The table lists the formation energy, bulk modulus and elastic constant C44 of 12 crystals of space group P-6m2, as calculated with PET-OMat-S in UPET.

| crystal | formation energy (eV/atom) | bulk modulus (GPa) | C44 (GPa) |
|---|---|---|---|
| Ni6AuHg | 0.1482 | 168 | 40 |
| NiRu2Mo | 0.0961 | 244 | 97 |
| NiIr11 | 0.0770 | 323 | 75 |
| InNi3Bi | 0.0750 | 111 | 38 |
| Mn2CoCuSn2 | 0.0395 | 95 | 24 |
| CdNi4Ge | -0.0080 | 153 | 11 |
| Fe2GeSn | -0.0287 | 98 | 48 |
| Ni2HgSn | -0.0780 | 107 | 48 |
| CaYMg4 | -0.0898 | 36 | 17 |
| KGeAsCl2 | -0.8441 | 20 | 5 |
| La2ZnP2Te | -1.0587 | 46 | 1 |
| Y2MgSiS6 | -1.2800 | 55 | 21 |

The bulk modulus ranges from 20 GPa for KGeAsCl2 to 323 GPa for NiIr11. The table shows a tendency for the formation energy to be higher in crystals whose bulk modulus is higher. An exception is found in NiIr11 and Ni6AuHg: although the bulk modulus of NiIr11 is higher (323 GPa against 168 GPa), its formation energy is lower than that of Ni6AuHg (0.0770 eV/atom against 0.1482 eV/atom). The mean bulk modulus is 184 GPa for the 6 crystals that contain nickel and 58 GPa for the others.

Not all of the crystals considered here are necessarily accessible, since calculations of this kind do not decide that, and some exist only on paper.